## Calculated density of states near the Fermi level, volume per atom and band gap for crystals that contain fluorine

Table of density of states near the Fermi level, volume per atom and band gap for 13 crystals that contain fluorine. The calculations were done in VASP 6.6.1 with PBEsol.

| crystal | DOS within 0.2 eV of the Fermi level (states/eV per atom) | volume per atom (Å³) | band gap (eV) |
|---|---|---|---|
| Fe2NF (R3m) | 0.66 | 10.75 | 0.00 |
| Na2LiF6 (P321) | 1.74 | 11.40 | 0.00 |
| Li4CuAsF3 (P6/mmm) | 0.45 | 12.62 | 0.00 |
| K2LiMnF6 (Fm-3m) | 0.44 | 12.65 | 0.00 |
| KCrF3 (cubic perovskite) | 0.18 | 14.02 | 0.00 |
| Cd2NF (R-3m) | 0.16 | 14.36 | 0.00 |
| Ag3SF2 (Immm) | 0.28 | 15.55 | 0.00 |
| K2AgPdF6 (Fm-3m) | 0.36 | 15.69 | 0.00 |
| ZrFeF6 (Fm-3m) | 0.80 | 16.56 | 0.00 |
| VTeF2 (P4/mmm) | 0.81 | 19.13 | 0.00 |
| TiClF (P6_3/mmc) | 0.70 | 19.19 | 0.00 |
| Sr2Ti2Sb2OF2 (I4/mmm) | 0.40 | 19.19 | 0.00 |
| Rb3TiF6 (I4/mmm) | 0.62 | 19.97 | 0.00 |

We see no clear connection between density of states near the Fermi level and volume per atom for these crystals. The volume per atom of Rb3TiF6 is largest in the table at 19.97 Å³, while that of Fe2NF is smallest at 10.75 Å³.